Sulfur-doped crystals that contain nitrogen: distance to the site's neighbours and substitution energy

Let's start with the table. It has 10 sulfur-doped crystals that contain nitrogen, and the distance to the site's neighbours and substitution energy for each come from calculations with MACE-MPA-0+D3(BJ) in MACE.

```
crystal   crystal structure                                                             defect  mean distance to neighbours (Å)  substitution energy (eV)
YScAlN3                P3m1                                          S-doped, cell of 24 atoms                             2.46                      0.96
Sc5AlN6                P2/m                                          S-doped, cell of 24 atoms                             2.38                      1.31
Si3Ge3N8                 Pm                                          S-doped, cell of 28 atoms                             2.12                      2.32
AlN                wurtzite                                          S-doped, cell of 48 atoms                             2.23                      2.38
Al2GaN3              I4/mmm                                          S-doped, cell of 30 atoms                             2.26                      2.79
YSc2N3                 P2/m                                          S-doped, cell of 24 atoms                             2.47                     -0.04
TiSi5N8                  Pm                                          S-doped, cell of 28 atoms                             2.17                      2.18
Si2GeN4              P2_1/m                                          S-doped, cell of 28 atoms                             2.14                      2.46
GaInN2                 P3m1  S-doped, +1% biaxial strain in the (0001) plane, cell of 36 atoms                             2.40                      0.72
SiGe5N8                  Pm                                          S-doped, cell of 28 atoms                             2.19                      1.73
```

For substitution energy, the two ends are S-doped Al2GaN3 at 2.79 eV and S-doped YSc2N3 at -0.04 eV. A crystal with a higher substitution energy here usually has a smaller distance to the site's neighbours, though it isn't a strict rule.

Against the trend, S-doped Al2GaN3 has a higher substitution energy than S-doped Si3Ge3N8, 2.79 eV against 2.32 eV, and a distance to the site's neighbours that is larger, 2.26 Å against 2.12 Å. We can write down one more exception with S-doped AlN and S-doped TiSi5N8. The substitution energy is higher for S-doped AlN, 2.38 eV compared with 2.18 eV for S-doped TiSi5N8. For distance to the site's neighbours, though, the value of S-doped AlN, 2.23 Å, is larger than the value of S-doped TiSi5N8, 2.17 Å. Take the 3 crystals that contain scandium. Their mean substitution energy is 0.74 eV. For the remaining crystals it's 2.08 eV.